**Computed values of volume per atom and minimum optical phonon frequency for crystals with the antifluorite structure**

This table holds calculated volume per atom and minimum optical phonon frequency for 9 crystals with the antifluorite structure. I ran the calculations in SIESTA at the vdW-DF-cx level. The mean atomic mass is listed for reference and follows from the formula alone.

| crystal | volume per atom (Å³) | mean atomic mass (u) | min. optical phonon at Γ (cm⁻¹) |
|---|---|---|---|
| In2Pb | 32.748 | 145.6 | 82.18 |
| Mg2Ge | 22.165 | 40.4 | 213.19 |
| K2Se | 37.655 | 52.4 | 119.24 |
| K2Te | 45.300 | 68.6 | 112.63 |
| Cd2Pb | 28.612 | 144.0 | 91.13 |
| Ga2Pt | 17.824 | 111.5 | 159.84 |
| Mg2Sn | 26.230 | 55.8 | 182.21 |
| In2Ge | 26.915 | 100.8 | 92.98 |
| Mg2Pb | 27.280 | 85.3 | 182.69 |

The mean atomic mass and the minimum optical phonon frequency tend to move in opposite directions, with some exceptions. The tendency does not hold for Mg2Pb and K2Se. The mean atomic mass of Mg2Pb is higher (85.3 u against 52.4 u), but its minimum optical phonon frequency (182.69 cm⁻¹) is higher than that of K2Se (119.24 cm⁻¹).

Ga2Pt and K2Te also go against the tendency: Ga2Pt has the higher mean atomic mass (111.5 u against 68.6 u), yet its minimum optical phonon frequency is higher than that of K2Te (159.84 cm⁻¹ against 112.63 cm⁻¹). Down the group the minimum optical phonon frequency changes direction along the way: Mg2Ge 213.19 cm⁻¹, Mg2Sn 182.21 cm⁻¹, Mg2Pb 182.69 cm⁻¹.